# Table of formation energy and volume per atom for crystals of space group Cmmm

Calculated quantities: formation energy and volume per atom. Set: 9 crystals of space group Cmmm. Method: HSE06. Program: unnamed code.

```
crystal	formation energy (eV/atom)	volume per atom (Å³)
ThLaPt4Si4	-1.170	18.00
ZrTi2C	-0.509	15.78
ZrTi2N	-1.095	14.98
ZrTi2O	-1.510	14.63
LaWO4	-2.484	14.34
Ta2O5	-2.938	13.73
LuWO4	-2.603	12.55
ScWO4	-2.672	11.50
Sc4AlInN6	-1.479	11.08
```

Volume per atom ranges from 11.08 Å³ for Sc4AlInN6 to 18.00 Å³ for ThLaPt4Si4. In general, where the volume per atom is larger, the formation energy is higher too. Ta2O5 and Sc4AlInN6 deviate from this tendency. Ta2O5 has the larger volume per atom of the two (13.73 Å³ against 11.08 Å³), yet its formation energy is lower than that of Sc4AlInN6 (-2.938 eV/atom against -1.479 eV/atom).